The magnetocrystalline anisotropy energy, volume per atom and density reported here for 8 crystals that contain platinum are calculated values. They were obtained with GPAW 26.7.0, using PBEsol.

```
crystal         structure  magnetic anisotropy, positive for an easy axis (meV/atom)  volume per atom (Å³)  density (g/cm³)
Ti2MnAl2FePt2       P-4m2                                                    -0.0445                 13.51            10.00
CoPt3          Cu3Au type                                                     0.0000                 14.08            18.99
Ni3Pt          Cu3Au type                                                     0.0000                 11.70            13.17
MnPt7                Cmmm                                                     0.0649                 14.81            19.92
Co2NiPt            P4/mmm                                                     0.3190                 11.78            13.10
Co2PdPt              Pmmm                                                     0.4242                 12.87            13.52
FeCoNiPt             Pmmm                                                     0.5581                 11.99            12.76
FePt               P4/mmm                                                     1.3960                 13.50            15.43
```

With 1.3960 meV/atom, FePt has the highest magnetocrystalline anisotropy energy of all crystals in the table, whereas the magnetocrystalline anisotropy energy of Ti2MnAl2FePt2 is lowest, at -0.0445 meV/atom. A systematic dependence of the magnetocrystalline anisotropy energy on the volume per atom cannot be identified from these data. Comparable values of the volume per atom are obtained for Ti2MnAl2FePt2 and FePt (13.51 Å³ and 13.50 Å³). Their magnetocrystalline anisotropy energies, however, are clearly different: -0.0445 meV/atom for Ti2MnAl2FePt2 and 1.3960 meV/atom for FePt.